For 14 films that contain phosphorus, we collect here the surface energy, electron affinity and ionisation energy as calculated with PBEsol using VASP.

```
crystal	crystal structure	film	surface energy (J/m²)	electron affinity (eV)	ionisation energy (eV)
Al3As2P(100)	I-4m2	5.9 Å	0.92	5.189	5.43
AlGa2In2P5(010)	Imm2	6.0 Å	0.86	5.021	5.20
Ga2In3As2P3(11-20)	R3m	6.1 Å	0.68	4.746	5.14
In3As2P(11-20)	P3m1	6.4 Å	0.62	4.601	5.01
Al6SbAs2P3(100)	C2	18.0 Å	0.86	4.567	5.27
InBSbP(11-20)	P3m1	3.9 Å	0.51	4.318	5.18
AlGa4As3P2(11-20)	R3m	7.9 Å	0.75	4.186	5.19
Ga4InAs2P3(010)	Cm	7.9 Å	0.71	4.094	5.14
Al2AsP(11-20)	P3m1	7.9 Å	0.79	3.997	5.70
In3AsPN(11-20)	P3m1	4.0 Å	0.39	3.831	5.36
InP(110)	zinc blende	4.2 Å	0.56	3.680	5.38
Ga3As2P(10-10)	P6_3mc	3.4 Å	0.53	3.546	5.31
Ga2PN(11-20)	P3m1	3.5 Å	0.38	3.252	5.50
Ba2PCl(11-20)	R-3m	9.2 Å	0.60	1.820	2.99
```

The ionisation energy does not follow the electron affinity in any clear way across this set. Of all entries, Al2AsP(11-20) shows the highest ionisation energy, 5.70 eV, and Ba2PCl(11-20) the lowest, 2.99 eV.